Below are 10 crystals of space group P4mm. We calculated their Fermi velocity and density of states near the Fermi level with LDA, using SIESTA. The mean atomic mass is taken from the formula. It is not a result of the calculations.

```
crystal   mean atomic mass (u)  mean Fermi velocity (×10⁵ m/s)  DOS within 0.2 eV of the Fermi level (states/eV per atom)
Ti2CuAg                     67                             3.9                                                      0.558
AlCoCuW                     83                             3.6                                                      0.570
CoPdSiGe                    67                             3.3                                                      0.556
GaInO2                      54                             3.2                                                      0.441
TiAlPt2                    116                             3.1                                                      0.515
CoPtSiGe                    89                             3.0                                                      0.637
ScZrMnCo                    63                             2.5                                                      0.869
Cr2TeSe                     78                             2.2                                                      0.880
ScMnCoMo                    64                             1.7                                                      1.215
Sc2CuAg                     65                             1.7                                                      1.234
```

As a rule, a higher Fermi velocity comes with a lower density of states near the Fermi level. There may be exceptions. Not all crystals follow it. Ti2CuAg has a higher Fermi velocity than GaInO2, 3.9 ×10⁵ m/s versus 3.2 ×10⁵ m/s. Its density of states near the Fermi level, however, is higher: 0.558 states/eV per atom versus 0.441 states/eV per atom.